The table below contains 11 point defects in crystals that contain sulfur. For each of them it gives the distance to the site's neighbours and change in volume per atom, which were calculated with PBE+D3(BJ) using GPAW.

```
crystal     crystal structure                                                             defect  mean distance to neighbours (Å)  change in volume (%)
WSeS                    P-6m2                                                           8.33% Cl                             2.51                  -0.7
ZrHf2Se3S3               P3m1                                          V-doped, cell of 36 atoms                             2.49                  -1.9
HfWS4                   P-6m2                                                            6.25% P                             2.57                  -0.7
TaWS4                   P-6m2                                         La-doped, cell of 24 atoms                             2.68                   5.8
MoS2                 P6_3/mmc  I-doped, +1% biaxial strain in the (0001) plane, cell of 24 atoms                             2.79                   2.5
MoSeS                   P-3m1                                         Bi-doped, cell of 36 atoms                             2.70                   3.5
WS2                  P6_3/mmc                                                             25% As                             2.67                   1.4
TaMoSe2S2               P-6m2                                                             25% Sb                             2.75                   1.8
TaMoS4                  P-6m2                                                             25% Sb                             2.60                   2.6
W3MoSe3S5                  Cm                                         As-doped, cell of 24 atoms                             2.54                  -0.9
NbSeS                   P-6m2                                         Mo-doped, cell of 24 atoms                             2.44                  -1.1
```

La-doped TaWS4 has the largest change in volume per atom in this set, 5.8 %, while V-doped ZrHf2Se3S3 has the smallest, -1.9 %. Crystals with a larger change in volume per atom mostly have a larger distance to the site's neighbours as well, though not in every case. La-doped TaWS4 and I-doped MoS2 go against this tendency. The change in volume per atom of La-doped TaWS4 (5.8 %) is larger than that of I-doped MoS2 (2.5 %), yet its distance to the site's neighbours (2.68 Å) is smaller than the distance to the site's neighbours of I-doped MoS2 (2.79 Å). If the table is split into the 3 crystals that contain tantalum and the rest, the mean change in volume per atom is 3.4 % for the first group and 0.3 % for the second.